Debye temperature and mean nearest-neighbour distance for a set of crystals of three elements

This table holds calculated Debye temperature and mean nearest-neighbour distance for 13 crystals of three elements. The calculations were done in UPET at the PET-OMAD-S level.

```
crystal           elastic Debye temperature (K)  mean nearest-neighbour distance (Å)
ScAl2In (P4/mmm)                         391.99                                2.967
Sc3In2N5 (Immm)                          624.92                                2.243
Al6CuRu2 (C2/m)                          430.93                                2.589
Ga2HgTe4 (I-4)                           171.28                                2.662
YHO2 (Pmn2_1)                            540.36                                1.463
TiWN (P4/nmm)                            426.83                                2.162
Al3GaAu2 (Pn-3m)                         237.21                                2.606
Ga3BP4 (P-43m)                           460.11                                2.148
Pt4As7N (R3)                             330.58                                2.326
HfAlB4 (Pmmm)                            687.05                                1.976
In7Au4Sn (P-43m)                         137.48                                2.835
SnPbTe2 (R-3m)                           178.30                                3.165
Al6As5P (Cm)                             382.44                                2.421
```

There is a tendency for the Debye temperature to be lower when the mean nearest-neighbour distance is larger. One exception is ScAl2In. Its mean nearest-neighbour distance is larger than that of Al3GaAu2 (2.967 Å against 2.606 Å), and still its Debye temperature, at 391.99 K, is higher than that of Al3GaAu2, at 237.21 K. No crystal in the table exceeds the Debye temperature of HfAlB4, which is 687.05 K, and none falls below that of In7Au4Sn, which is 137.48 K.